**Minimum direct gaps for a set of crystals of three elements**

Calculations with PBE in GPAW 26.7.0 gave the minimum direct gaps of the 13 crystals of three elements in this table. The geometries come from an earlier relaxation with another method, PBE+D3(BJ). The formula alone fixes the mean atomic mass, so it is not a result of the calculations.

```
crystal           minimum direct gap (eV)  mean atomic mass (u)
YScO3 (P3m1)                          4.0                    36
CaHBr (P4/nmm)                        3.9                    40
Ta2Mo2O11 (R-3m)                      2.6                    49
AlBN2 (P-6m2)                         2.3                    16
LiCuBr2 (P-4m2)                       1.8                    58
SnPbO2 (P4mm)                         1.7                    89
W2TeSe3 (C2/m)                        1.1                   122
ZrPbN2 (P3m1)                         1.0                    82
Mo2Se3S (P3m1)                        0.9                    77
Sn3Se4S2 (P3m1)                       0.9                    82
NbSbCl8 (Cmmm)                        0.8                    50
HfSeS (P2/m)                          0.6                    97
ZnSnSe2 (R3m)                         0.5                    86
```

Crystals with a higher mean atomic mass mostly have a smaller minimum direct gap. An exception: SnPbO2 has a higher mean atomic mass than NbSbCl8 (89 u against 50 u), and still its minimum direct gap of 1.7 eV is larger than that of NbSbCl8, 0.8 eV. Compare W2TeSe3 with ZnSnSe2 as well. The mean atomic mass of W2TeSe3 is higher (122 u versus 86 u), while its minimum direct gap is larger (1.1 eV versus 0.5 eV), which is another exception. Split the table: 5 crystals contain selenium, with a mean minimum direct gap of 0.8 eV. The others average 2.3 eV. The largest minimum direct gap belongs to YScO3, at 4.0 eV, and the smallest minimum direct gap to ZnSnSe2, at 0.5 eV.